### Calculated band gap and formation energy across crystals that contain fluorine

Below are calculated band gap and formation energy for 13 crystals that contain fluorine. The calculations used HSE06 and ran in VASP. The mean atomic mass is simply worked out from the chemical formula, not from the calculations.

```
crystal     structure  band gap (eV)  mean atomic mass (u)  formation energy (eV/atom)
BaSiF6           R-3m           10.0                 34.93                       -3.71
BaGeF6           R-3m            8.5                 40.49                       -3.25
BaSnF6           R-3m            7.5                 46.25                       -3.22
BaReF6           R-3m            4.0                 54.69                       -2.97
BaNiF6           R-3m            4.0                 38.75                       -2.60
BaNaVF6          P312            3.7                 36.14                       -3.55
TaTlF8           Amm2            3.3                 53.73                       -2.69
VTlF8            Amm2            3.2                 40.73                       -2.37
La2SeNF          C2/m            3.0                 77.96                       -2.63
TlSbF8           Amm2            2.9                 47.81                       -2.08
BaAgSeF        P4/nmm            2.3                 85.79                       -2.23
Ca4H7F          P-43m            2.2                 15.53                       -1.02
Sc2In2P3F3         C2            1.2                 46.95                       -1.83
```

In most cases, the crystal with the higher formation energy has the smaller band gap. Not every crystal fits. BaSnF6 has a higher formation energy than BaNaVF6, -3.22 eV/atom against -3.55 eV/atom. Yet its band gap is larger, 7.5 eV against 3.7 eV. BaNiF6 and TaTlF8 also go against the trend. BaNiF6 has the higher formation energy, -2.60 eV/atom against -2.69 eV/atom. Yet its band gap is larger, at 4.0 eV against 3.3 eV. Split the table in two. The 7 crystals that contain barium average 5.7 eV in band gap, the rest 2.6 eV.